Crystals that contain sodium: minimum direct gaps

For 9 crystals that contain sodium, minimum direct gaps were computed. The method was HSE06, and the program was VASP 6.6.1. The table shows the results. The structures used here come from a relaxation with PBE. That step came first. No calculation is needed for the mean atomic mass. The formula gives it.

| crystal | minimum direct gap (eV) | mean atomic mass (u) |
|---|---|---|
| NaCl (P6_3/mmc) | 6.1 | 29.2 |
| Na3Bi (P6_3/mmc) | 0.2 | 69.5 |
| Na2YAuF6 (Fm-3m) | 2.8 | 44.6 |
| NaBr (rock salt) | 5.3 | 51.4 |
| NaLaHf2O6 (P4/mmm) | 5.3 | 61.5 |
| NaYS2 (R-3m) | 4.2 | 44.0 |
| NaLaAsI (P4/mmm) | 0.6 | 90.9 |
| NaSn2BiO6 (P4mm) | 3.3 | 56.5 |
| NaLi2Bi3S6 (C2/m) | 2.1 | 71.3 |

NaCl has the largest minimum direct gap in the table, 6.1 eV. The smallest minimum direct gap belongs to Na3Bi, with 0.2 eV. Crystals with a larger minimum direct gap mostly have a lower mean atomic mass. NaLaHf2O6 does not follow this. Its minimum direct gap is larger than that of Na2YAuF6, 5.3 eV against 2.8 eV. Yet its mean atomic mass is higher: 61.5 u against 44.6 u. 3 crystals contain bismuth. Their mean minimum direct gap is 1.9 eV. For the others it is 4.0 eV.